Point defects in crystals that contain barium compared by distance to the site's neighbours, maximum gap near the Fermi level and change in volume per atom

Here we compare 9 point defects in crystals that contain barium by their distance to the site's neighbours, maximum gap near the Fermi level and change in volume per atom. The values are not measured but calculated, with PBEsol in the unnamed plane-wave code.

| crystal | crystal structure | defect | mean distance to neighbours (Å) | max. gap near the Fermi level (eV) | change in volume (%) |
|---|---|---|---|---|---|
| BaSrTi2O6 | R3m | Ni-doped, cell of 40 atoms | 1.9194 | 0.679 | -1.821 |
| Ba2TiSnO6 | Amm2 | N-doped, cell of 30 atoms | 1.9698 | 1.075 | 0.405 |
| Ba2ZrTiO6 | Fm-3m | N-doped, cell of 40 atoms | 2.0614 | 1.637 | 0.547 |
| BaTiO3 | Amm2 | 12.5% Zr | 2.0827 | 2.261 | 1.972 |
| Ba2LaRuO6 | R-3 | F-doped, cell of 30 atoms | 2.1464 | 1.078 | 0.573 |
| BaZn2O3 | Immm | 25% In | 2.1970 | 0.949 | 7.190 |
| Ba3V2O8 | R-3m | 12.5% P | 2.2527 | 1.441 | 12.807 |
| BaZrO3 | cubic perovskite | 4.17% P | 2.4289 | 1.373 | 2.661 |
| BaCaW2O8 | I-4 | Sr-doped, cell of 48 atoms | 2.6127 | 4.298 | 1.300 |

Looking down the column for distance to the site's neighbours, we find the largest value for Sr-doped BaCaW2O8 (2.6127 Å) and the smallest for Ni-doped BaSrTi2O6 (1.9194 Å). As a rule, though not always, the crystals whose change in volume per atom is larger are also those whose distance to the site's neighbours is larger. Not every pair fits, however. For BaZn2O3 with 25% In and Sr-doped BaCaW2O8 the change in volume per atom is 7.190 % and 1.300 %, and the distance to the site's neighbours is 2.1970 Å and 2.6127 Å, so the larger change in volume per atom here goes with the smaller distance to the site's neighbours. The 4 crystals that contain titanium have a mean distance to the site's neighbours of 2.0083 Å, the others one of 2.3275 Å.